Calculated surface energy and mean nearest-neighbour distance of films with (100) faces that contain nitrogen

The entries of the following table give the surface energy and mean nearest-neighbour distance of 16 films with (100) faces that contain nitrogen, as computed with PET-OMat-S in UPET 0.3.1.

```
crystal         crystal structure    film  surface energy (J/m²)  mean nearest-neighbour distance (Å)
SiGeN2O(100)                 P2_1   4.8 Å                  1.611                               1.6631
Al2GaInN4(100)                I-4   4.6 Å                  2.043                               1.8216
Ti3Cr2N5(100)                C2/m   8.5 Å                  2.242                               1.9535
AlFe6AsN2(100)              I-42m   7.8 Å                  1.614                               1.9625
YScAlN3(100)                 C2/m   9.6 Å                  1.823                               2.0216
GaIn2N3(100)               Cmc2_1   5.2 Å                  1.433                               2.0222
Ti3CN2(100)                  C2/m   4.5 Å                  3.293                               2.0257
TaVN(100)                  P4/nmm   4.6 Å                  2.683                               2.0316
Ti3NbN4(100)               I4/mmm   6.4 Å                  0.962                               2.0811
ZrHfN(100)                 Pmn2_1   4.9 Å                  2.094                               2.1006
HfTi5N6(100)                 C2/m  12.9 Å                  1.381                               2.1032
ZrTi5N6(100)                 C2/m  19.2 Å                  1.364                               2.1033
TaNbN(100)                 P4/nmm   6.3 Å                  2.123                               2.1110
Hf2Mo2CN(100)                Cmmm   3.5 Å                  1.894                               2.1153
Ta2Nb3N5(100)                  C2   5.2 Å                  2.756                               2.1287
La2BiN(100)                P4/nmm   9.5 Å                  0.659                               2.5313
```

Comparing the mean nearest-neighbour distance with the surface energy across the table reveals no clear trend. Although the mean nearest-neighbour distance of Ti3NbN4(100) (2.0811 Å) is close to that of ZrHfN(100) (2.1006 Å), the surface energy is 0.962 J/m² for the one and 2.094 J/m² for the other. The 3 crystals that contain tantalum have a mean surface energy of 2.521 J/m², while the mean for the remaining crystals is 1.724 J/m². Among all entries, the highest surface energy is found for Ti3CN2(100) and the lowest surface energy for La2BiN(100), with values of 3.293 J/m² and 0.659 J/m² respectively.